## Computed surface energy and minimum direct gap of films that contain phosphorus

PBEsol calculations with VASP were performed for 14 films that contain phosphorus, and the resulting surface energy and minimum direct gap are given in the table.

| crystal | crystal structure | film | surface energy (J/m²) | minimum direct gap (eV) |
|---|---|---|---|---|
| AlGaAsP(11-20) | P3m1 | 7.9 Å | 0.73 | 1.587 |
| AlP(110) | zinc blende | 15.5 Å | 0.99 | 1.583 |
| Al3GaInP5(11-20) | R3m | 7.8 Å | 0.85 | 1.487 |
| Ga2In3As3P2(11-20) | R3m | 8.3 Å | 0.61 | 1.163 |
| Ga6As5P(010) | Cm | 11.9 Å | 0.70 | 1.158 |
| InP(10-10) | wurtzite | 10.8 Å | 0.59 | 1.031 |
| Cd2PI(11-20) | P3m1 | 10.9 Å | 0.26 | 0.978 |
| GaIn3As2P2(010) | Cm | 10.4 Å | 0.62 | 0.976 |
| AlSiP3(001) | Pnma | 12.1 Å | 0.80 | 0.631 |
| CdGeAsP(11-20) | R3m | 8.2 Å | 0.47 | 0.607 |
| Al3In2AsP4(11-20) | R3m | 6.0 Å | 0.84 | 0.568 |
| Ba2TlPCl2(11-20) | P-6m2 | 8.9 Å | 0.39 | 0.505 |
| GaTlAsP(11-20) | R3m | 6.2 Å | 0.58 | 0.494 |
| B5Sb2AsP2(11-20) | R3m | 6.9 Å | 1.34 | 0.478 |

The upper end of the minimum direct gap range is occupied by AlGaAsP(11-20) (1.587 eV) and the lower end by B5Sb2AsP2(11-20) (0.478 eV). No clear relation between surface energy and minimum direct gap is apparent in this set. Although the surface energies of Al3GaInP5(11-20) and Al3In2AsP4(11-20) are almost equal, at 0.85 J/m² and 0.84 J/m², their minimum direct gaps differ markedly, at 1.487 eV and 0.568 eV.